Results for crystals of space group I4/mmm: density and volume per atom

I've put the density and volume per atom of 11 crystals of space group I4/mmm into the table below. The figures come from rVV10 calculations run in VASP 6.6.1.

\begin{tabular}{lrr}
\hline
crystal & density (g/cm³) & volume per atom (Å³) \\
\hline
PbSe & 7.77 & 30.58 \\
ZnPb2Cl6 & 5.24 & 24.39 \\
Sn & 6.80 & 28.97 \\
Tl4BiSb3 & 9.09 & 31.77 \\
MoSi2 & 6.11 & 13.78 \\
WSi2 & 9.57 & 13.89 \\
Zr2CS2 & 4.07 & 21.08 \\
ZnPb2Br6 & 6.05 & 29.27 \\
Al2Ru & 6.06 & 14.17 \\
ZnPb2F6 & 7.70 & 14.23 \\
Al2Mo & 5.33 & 15.57 \\
\hline
\end{tabular}

As far as this table goes, knowing the density of a crystal tells you little about its volume per atom. Density is the mean atomic mass divided by the volume per atom. With the mass in u and the volume in Å³, multiplying by 1.6605 gives g/cm³.

The density hardly differs between PbSe (7.77 g/cm³) and ZnPb2F6 (7.70 g/cm³), whereas the volume per atom does: 30.58 Å³ for PbSe, 14.23 Å³ for ZnPb2F6. For ZnPb2F6 7.70 g/cm³, ZnPb2Cl6 5.24 g/cm³, ZnPb2Br6 6.05 g/cm³, in which each step replaces one element by the one below it in its group, the density does not move steadily in one direction.